# Band gaps computed for crystals that contain hafnium

Calculations with LDA in GPAW 26.7.0 were carried out for 8 crystals that contain hafnium, and the resulting band gaps are tabulated below. All structures had been relaxed with PBE before the values were calculated. Values of the mean atomic mass derive from the formula rather than from the calculations.

\begin{tabular}{lrrr}
\hline
crystal & structure & band gap (eV) & mean atomic mass (u) \\
\hline
HfSiO4 & P-4m2 & 2.138 & 45 \\
ZrHfO4 & P2\_1/m & 4.121 & 56 \\
ZrHf3O8 & Pmm2 & 4.292 & 63 \\
HfW3O8 & Immm & 0.000 & 72 \\
Zr2HfPb3O9 & Amm2 & 2.548 & 75 \\
HfTaC2 & P-6m2 & 0.000 & 96 \\
Rb2HfCdSe4 & P-6m2 & 0.000 & 97 \\
Hf3Zn4W3 & Amm2 & 0.000 & 135 \\
\hline
\end{tabular}

Crystals with a larger band gap tend to have a lower mean atomic mass. An exception is ZrHf3O8: its band gap is larger than that of HfSiO4 (4.292 eV against 2.138 eV), yet its mean atomic mass is higher (63 u against 45 u). The mean band gap is 3.654 eV for the 3 crystals that contain zirconium and 0.428 eV for all others in the table.

With LDA, band gaps are usually obtained smaller than those measured.